**Data memo: minimum direct gap, longitudinal speed of sound and Debye temperature of crystals of three elements**

Calculations with rSCAN in VASP gave the minimum direct gap, longitudinal speed of sound and Debye temperature shown below for 12 crystals of three elements.

```
crystal          structure  minimum direct gap (eV)  longitudinal speed of sound (km/s)  elastic Debye temperature (K)
YScN2               P4/mmm                     0.42                               8.639                            742
MgBe2P2              P-3m1                     3.12                               8.614                            702
MgCdO2              P4/mmm                     2.75                               6.548                            522
MgBe2As2             P-3m1                     2.86                               6.135                            473
HfSiC2                P3m1                     1.65                               6.050                            439
HfNF          half-Heusler                     4.69                               5.905                            453
Al4SbAs3             P-43m                     1.06                               5.683                            373
HfPbO3    cubic perovskite                     2.93                               5.522                            423
TiPtGe        half-Heusler                     1.94                               5.220                            352
HfPtSi        half-Heusler                     2.47                               4.791                            313
HfPtGe        half-Heusler                     1.58                               4.470                            287
Pb2TeS              P4/mmm                     0.27                               3.364                            202
```

Crystals with a higher Debye temperature mostly have a higher longitudinal speed of sound as well. One exception is HfNF against HfSiC2: HfNF has the higher Debye temperature (453 K against 439 K), yet its longitudinal speed of sound is lower (5.905 km/s against 6.050 km/s).